For 8 bismuth-doped crystals that contain oxygen, the distance to the site's neighbours, substitution energy and gap between filled and empty levels have been calculated with r2SCAN, using the unnamed code. The results are collected in the table below.

\begin{tabular}{lrrrrr}
\hline
crystal & crystal structure & defect & mean distance to neighbours (Å) & substitution energy (eV) & gap between filled and empty levels (eV) \\
\hline
Ca3GeO & Imma & Bi-doped, cell of 30 atoms & 3.4089 & -0.065 & 0.000 \\
In2Si2O7 & C2/m & Bi-doped, cell of 33 atoms & 2.3690 & 1.447 & 3.553 \\
Ag2O3 & Fdd2 & Bi-doped, cell of 30 atoms & 2.2211 & -2.476 & 0.000 \\
SnPb3O6 & R-3 & Bi-doped, cell of 40 atoms & 2.1390 & 2.595 & 0.000 \\
GeO2 & P3\_121 & Bi-doped, cell of 27 atoms & 2.0997 & 3.654 & 0.545 \\
SiO2 & C2/c & Bi-doped, cell of 24 atoms & 2.0987 & 7.825 & 0.683 \\
Mg2SiO4 & P-3m1 & Bi-doped, cell of 42 atoms & 2.0967 & 8.214 & 0.764 \\
In2Ge2O7 & C2/m & Bi-doped, cell of 33 atoms & 2.0812 & 4.093 & 0.499 \\
\hline
\end{tabular}

Of the crystals in the table, Bi-doped Ca3GeO has the largest distance to the site's neighbours, at 3.4089 Å, and Bi-doped In2Ge2O7 the smallest, at 2.0812 Å. Crystals with a higher substitution energy tend to have a smaller distance to the site's neighbours, although the relation is not strict. The comparison of Bi-doped Ca3GeO with Bi-doped Ag2O3 runs against this tendency. Although the substitution energy of Bi-doped Ca3GeO is higher, at -0.065 eV compared with -2.476 eV, its distance to the site's neighbours of 3.4089 Å is larger than the 2.2211 Å of Bi-doped Ag2O3.